Here we give the Fermi velocity and density of states near the Fermi level of 12 crystals that contain aluminium. The values come from WC calculations in FLEUR MaX-R8.1. The structures used here come from an earlier relaxation with r2SCAN. Unlike the other columns, the mean atomic mass follows directly from the formula.

| crystal | structure | mean Fermi velocity (×10⁵ m/s) | mean atomic mass (u) | DOS within 0.2 eV of the Fermi level (states/eV per atom) |
|---|---|---|---|---|
| TiTaAlW | P4mm | 2.808 | 110 | 0.581 |
| NbAlNiRu | P4mm | 3.251 | 70 | 0.878 |
| NbAl2Ru | I-4m2 | 3.644 | 62 | 0.547 |
| AlMo3 | Immm | 3.800 | 79 | 0.750 |
| AlNi2 | I4/mmm | 3.933 | 48 | 0.637 |
| TiAlCu2 | Heusler | 5.002 | 50 | 0.423 |
| Al2Co | antifluorite | 5.663 | 38 | 0.627 |
| Al3Pt | Cu3Au type | 6.778 | 69 | 0.437 |
| YAl3 | Cu3Au type | 7.878 | 42 | 0.316 |
| Al2RhRu | Heusler | 8.078 | 64 | 0.287 |
| Al2TeS | P4/mmm | 8.283 | 53 | 0.350 |
| Al2Au | antifluorite | 10.905 | 84 | 0.306 |

As a rule, the Fermi velocity is lower where the density of states near the Fermi level is higher. The rule does not always hold. Compare AlMo3 and TiTaAlW: density of states near the Fermi level 0.750 states/eV per atom and 0.581 states/eV per atom, Fermi velocity 3.800 ×10⁵ m/s and 2.808 ×10⁵ m/s. Here the crystal with the higher density of states near the Fermi level has the higher Fermi velocity, against the trend. Of all crystals here, NbAlNiRu has the highest density of states near the Fermi level. Its value is 0.878 states/eV per atom. The lowest density of states near the Fermi level belongs to Al2RhRu, with 0.287 states/eV per atom.